Crystals of space group C2: shear modulus, bulk modulus and minimum optical phonon frequency

This page collects calculated shear modulus, bulk modulus and minimum optical phonon frequency for 10 crystals of space group C2. The calculations used PET-OMat-S as implemented in UPET.

| crystal | shear modulus (GPa) | bulk modulus (GPa) | min. optical phonon at Γ (cm⁻¹) |
|---|---|---|---|
| Zr2HfO6 | 9.6 | 29.7 | 30.25 |
| Au4N3Cl3 | 20.5 | 40.8 | 61.33 |
| Zn2Pb2As3P | 24.5 | 48.9 | 48.37 |
| LuSbAs | 33.2 | 68.3 | 24.09 |
| Ge3Sn3N8 | 66.5 | 124.8 | 82.92 |
| Co4Ag | 43.4 | 149.2 | 63.07 |
| Al2GaIn2N5 | 86.9 | 153.8 | 142.99 |
| Cu3Pd7 | 44.5 | 154.2 | 76.57 |
| Fe2CoNi3 | 77.7 | 185.8 | 134.08 |
| TaNb3P4 | 110.2 | 188.9 | 132.39 |

The highest minimum optical phonon frequency in the table belongs to Al2GaIn2N5 (142.99 cm⁻¹), the lowest to LuSbAs (24.09 cm⁻¹). Sorting by minimum optical phonon frequency roughly sorts by shear modulus too: a higher minimum optical phonon frequency mostly goes with a higher shear modulus. Compare Au4N3Cl3 and LuSbAs: the minimum optical phonon frequency of Au4N3Cl3 is higher (61.33 cm⁻¹ against 24.09 cm⁻¹), while its shear modulus of 20.5 GPa is lower than the 33.2 GPa of LuSbAs.